# Net spin moments per atom: crystals that contain rubidium

We calculated the net spin moments per atom of 12 crystals that contain rubidium with r2SCAN, using VASP 6.6.1. The table collects the results. Structure relaxation was done separately, with PBE+U. Unlike the other columns, the mean atomic mass is taken from the formula alone.

\begin{tabular}{lrrr}
\hline
crystal & structure & mean atomic mass (u) & net moment per atom (μB) \\
\hline
Rb4Ni2O5 & P2\_1/c & 49.02 & 0.000 \\
RbNa2CoO3 & Pmmn & 34.05 & 0.000 \\
Rb2KFeO3 & C2/m & 44.84 & 0.000 \\
Rb2CaMnF6 & P4/mmm & 37.99 & 0.000 \\
Rb2LaV2O7 & P-1 & 43.64 & 0.083 \\
Rb2Ni3GeF12 & R-3m & 35.98 & 0.111 \\
Rb2KCo2O4 & Fdd2 & 43.54 & 0.111 \\
Rb2V4MnO13 & I4mm & 31.88 & 0.150 \\
Rb2NiGe2O6 & C222\_1 & 42.81 & 0.182 \\
Rb5Fe3O6 & I-42d & 49.35 & 0.214 \\
RbNb2NiO7 & Pmc2\_1 & 40.18 & 0.273 \\
Rb2KFe3O6 & P-1 & 39.46 & 0.417 \\
\hline
\end{tabular}

The mean atomic mass and the net spin moment per atom vary here without any clear connection. Rb4Ni2O5 and Rb5Fe3O6 have nearly the same mean atomic mass, 49.02 u and 49.35 u, but clearly different net spin moments per atom: 0.000 μB against 0.214 μB.